## Calculated formation energies for crystals of space group Imm2

For 9 crystals of space group Imm2, the formation energies were computed at the PBE level with GPAW 26.7.0. The values are given in the table. The column for mean atomic mass followed from the composition alone and did not depend on the calculations.

<table>
<tr><th>crystal</th><th>formation energy (eV/atom)</th><th>mean atomic mass (u)</th></tr>
<tr><td>GeSb2Te3S</td><td>−0.01</td><td>104.4</td></tr>
<tr><td>SrZrAl2O6</td><td>−3.00</td><td>32.9</td></tr>
<tr><td>SnPb4Te3SeS</td><td>−0.41</td><td>144.1</td></tr>
<tr><td>Al5P4N</td><td>−0.65</td><td>27.3</td></tr>
<tr><td>GeBi2Te2Se2</td><td>−0.16</td><td>129.1</td></tr>
<tr><td>Ga4InAs5</td><td>−0.32</td><td>76.8</td></tr>
<tr><td>Na2In2SeO3</td><td>−1.25</td><td>50.3</td></tr>
<tr><td>Cs2MnFeS4</td><td>−0.88</td><td>63.1</td></tr>
<tr><td>GaIn4As5</td><td>−0.26</td><td>90.4</td></tr>
</table>

Across the table, the mean atomic mass and the formation energy mostly increased together. The comparison of SnPb4Te3SeS with GeSb2Te3S ran counter to this: a mean atomic mass of 144.1 u against 104.4 u came with a formation energy of −0.41 eV/atom against −0.01 eV/atom, so the formation energy of SnPb4Te3SeS was lower. The formation energy ranged from −3.00 eV/atom for SrZrAl2O6 to −0.01 eV/atom for GeSb2Te3S. Grouping the crystals showed a mean formation energy of −0.19 eV/atom for the 3 that contain tellurium, against −1.06 eV/atom for all others.